### Substitution energy, distance to the site's neighbours and maximum gap near the Fermi level for a set of point defects in crystals that contain hydrogen

Here are 10 point defects in crystals that contain hydrogen with their substitution energy, distance to the site's neighbours and maximum gap near the Fermi level. None of these numbers were measured. They come from PBEsol calculations run in Quantum ESPRESSO.

```
crystal,crystal structure,defect,substitution energy (eV),mean distance to neighbours (Å),max. gap near the Fermi level (eV)
RbNaH2O2,Pm,"N-doped, cell of 36 atoms",4.9,1.048,0.9
LiHF2,R-3m,"O-doped, cell of 32 atoms",4.1,1.069,6.6
LiHC2O2,P-1,"Ge-doped, cell of 36 atoms",2.2,1.526,1.7
Na2PHO4,P2_1,"N-doped, cell of 32 atoms",5.3,1.611,3.1
LiH2BrO,Cmcm,"I-doped, cell of 40 atoms",0.7,2.406,4.0
SrAlSnH,P3m1,"Si-doped, cell of 36 atoms",0.2,2.488,0.6
BaH2,Pnma,"Sr-doped, cell of 24 atoms",-0.1,2.647,2.5
CsRb3H4,Pm-3m,"Na-doped, cell of 32 atoms",0.2,2.697,2.4
KH,rock salt,"Cs-doped, cell of 32 atoms",0.2,2.955,3.0
Sr2PH,P3m1,"Ba-doped, cell of 36 atoms",-0.1,3.067,1.5
```

Sort the crystals by distance to the site's neighbours, and the substitution energy mostly falls as you go. The tendency does not hold for N-doped Na2PHO4 and O-doped LiHF2. With 1.611 Å against 1.069 Å, N-doped Na2PHO4 has the larger distance to the site's neighbours, but with 5.3 eV against 4.1 eV, its substitution energy is higher. Split the table in two. The 4 crystals that contain oxygen average 3.3 eV in substitution energy, the rest 0.8 eV. Two points about the defects. They are neutral, and their energies are for atoms exchanged with the pure elements.